Data set of density, minimum direct gap and mean nearest-neighbour distance for crystals of three elements

For 10 crystals of three elements, the table reports the density, minimum direct gap and mean nearest-neighbour distance. These are calculated values: the unnamed code was used with HISS throughout. The column with the mean atomic mass is derived from the formula of each crystal rather than calculated.

| crystal | structure | mean atomic mass (u) | density (g/cm³) | minimum direct gap (eV) | mean nearest-neighbour distance (Å) |
|---|---|---|---|---|---|
| HfGeO4 | I4_1/a | 53 | 8.56 | 7.5 | 1.8172 |
| SnPb3Se4 | C2/m | 132 | 7.66 | 0.5 | 3.0359 |
| SnPb3S4 | C2/m | 109 | 6.97 | 0.6 | 2.9316 |
| Cd2SeO | P-4m2 | 80 | 6.30 | 1.4 | 2.3699 |
| ZnPbP2 | I-42d | 84 | 5.92 | 1.0 | 2.4356 |
| ZnCd3Se4 | P3m1 | 90 | 5.52 | 2.0 | 2.5709 |
| Ga4Sb3P | P-43m | 84 | 5.38 | 1.2 | 2.4980 |
| Al3InSb4 | Pmm2 | 85 | 4.69 | 1.9 | 2.6765 |
| CdGeP2 | I-42d | 62 | 4.64 | 2.2 | 2.3787 |
| Mg4TeSe3 | Pm-3m | 58 | 4.38 | 2.4 | 2.7964 |

Looking at the mean atomic mass and the minimum direct gap side by side, one tends to fall as the other rises. Compare ZnCd3Se4 with ZnPbP2. Although ZnCd3Se4 has the higher mean atomic mass (90 u, against 84 u for ZnPbP2), its minimum direct gap of 2.0 eV is larger than the 1.0 eV of ZnPbP2.